Table of minimum direct gaps for crystals that contain aluminium

Below are minimum direct gaps for 16 crystals that contain aluminium. They come from calculations with AM05, carried out in SIESTA 5.4.2. All structures had first been relaxed using r2SCAN. The mean atomic mass column comes from the formulas, not from the calculations.

```
crystal      structure  minimum direct gap (eV)  mean atomic mass (u)
La2ScAlO6       P4/mmm                     2.87                    45
AlGaIn3P5         Imm2                     1.24                    60
SrZrAl2O6        I-42m                     2.78                    33
La2AlBiO6        P-6m2                     2.83                    61
SrTiAl2O6          R32                     1.96                    29
Al7Sb2As4P         R3m                     0.83                    55
GaAlAs2         Pmc2_1                     1.16                    62
ZnAl3GaCdO8        R3m                     2.95                    33
Al4GaSb5          Imm2                     1.14                    79
AlBiO3           P-3m1                     1.58                    57
AlGaS3            C2/m                     1.49                    39
Al2SiO5            P-1                     5.78                    20
SrTiAl2O6        I-42m                     1.64                    29
Mg3Al2SnO8          Cm                     2.96                    27
AlGaB2N4           R3m                     3.73                    22
AlBiO3            Imma                     1.74                    57
```

In most pairs of crystals, the one with the higher mean atomic mass has the smaller minimum direct gap. Compare La2AlBiO6 and AlGaS3: mean atomic mass 61 u and 39 u, minimum direct gap 2.83 eV and 1.49 eV. Here the crystal with the higher mean atomic mass has the larger minimum direct gap, against the trend.

A further exception is La2ScAlO6 compared with SrTiAl2O6 (I-42m). Although La2ScAlO6 has a higher mean atomic mass (45 u versus 29 u), its minimum direct gap of 2.87 eV is larger than the 1.64 eV found for SrTiAl2O6 (I-42m). Averaged over the 10 crystals that contain oxygen, the minimum direct gap is 2.71 eV. For the rest it is 1.60 eV. Of all entries, Al2SiO5 shows the largest minimum direct gap (5.78 eV) and Al7Sb2As4P the smallest (0.83 eV).